Below are calculated values of the mean nearest-neighbour distance, work function and surface energy for 13 films with (10-10) faces. The method is PBEsol, and the program is the unnamed code.

\begin{tabular}{lrrrrr}
\hline
crystal & crystal structure & film & mean nearest-neighbour distance (Å) & work function (eV) & surface energy (J/m²) \\
\hline
Ir3W(10-10) & P6\_3/mmc & 14.3 Å & 2.675 & 5.1 & 3.40 \\
Al4NiIr2Ru(10-10) & R-3m & 3.6 Å & 2.433 & 4.7 & 2.62 \\
Co2Rh(10-10) & P-3m1 & 4.5 Å & 2.418 & 5.0 & 2.47 \\
VMoN2(10-10) & P-3m1 & 7.2 Å & 2.013 & 4.5 & 2.44 \\
PtRh(10-10) & R-3m & 4.7 Å & 2.565 & 5.4 & 2.35 \\
Ni(10-10) & hcp & 16.9 Å & 2.421 & 5.1 & 2.34 \\
Zr2AlC(10-10) & P6\_3/mmc & 8.5 Å & 2.379 & 3.8 & 2.31 \\
WMoN2(10-10) & P-3m1 & 9.8 Å & 2.109 & 4.5 & 2.25 \\
FePd(10-10) & R-3m & 4.6 Å & 2.458 & 4.7 & 1.95 \\
Sr3P2(10-10) & P-3m1 & 13.2 Å & 2.977 & 3.5 & 1.09 \\
CaLi2(10-10) & P6\_3/mmc & 10.6 Å & 3.170 & 2.8 & 0.55 \\
In5Sn(10-10) & R32 & 8.2 Å & 3.147 & 3.9 & 0.46 \\
Bi2Se(10-10) & P-3m1 & 10.8 Å & 2.902 & 4.2 & 0.41 \\
\hline
\end{tabular}

In most cases, a higher surface energy goes with a larger work function. Compare Al4NiIr2Ru(10-10) with PtRh(10-10). The surface energy is higher for Al4NiIr2Ru(10-10) (2.62 J/m²) than for PtRh(10-10) (2.35 J/m²). Still, the work function of Al4NiIr2Ru(10-10) is smaller, at 4.7 eV against 5.4 eV. Likewise, Sr3P2(10-10) has a higher surface energy than Bi2Se(10-10) (1.09 J/m² and 0.41 J/m²). Its work function does not follow. It is smaller, with 3.5 eV for Sr3P2(10-10) and 4.2 eV for Bi2Se(10-10).